## Films that contain oxygen: calculated ionisation energy and band gap

For 10 films that contain oxygen, the ionisation energy and band gap given below were computed with SIESTA 5.4.2 at the WC level. Structural relaxation preceded the present calculations and was carried out with r2SCAN.

```
crystal,crystal structure,film,ionisation energy (eV),band gap (eV)
CuPbAsO4(001),P-1,15.0 Å,6.38,1.6
ScTaO4(010),P2/c,5.7 Å,7.01,4.0
YAlO3(11-20),R-3c,7.9 Å,6.38,4.1
AlInO3(11-20),R3c,5.2 Å,6.40,1.6
Li2TiO3(010),C2/c,12.8 Å,6.25,1.9
SiO2(001),C2/c,3.4 Å,8.49,4.9
Ba2YNbO6(110),Fm-3m,11.9 Å,5.02,2.8
MgTi2O5(001),Cmcm,5.0 Å,5.80,2.7
LaYO3(10-10),R32,3.5 Å,4.78,3.7
MgZnO2(010),Pmc2_1,16.8 Å,5.02,1.8
```

Among the crystals considered, SiO2(001) has the highest ionisation energy (8.49 eV), while LaYO3(10-10) has the lowest (4.78 eV). The present results reveal no clear association between band gap and ionisation energy. The 3 crystals that contain yttrium have a mean ionisation energy of 5.39 eV, compared with 6.48 eV for the remaining entries.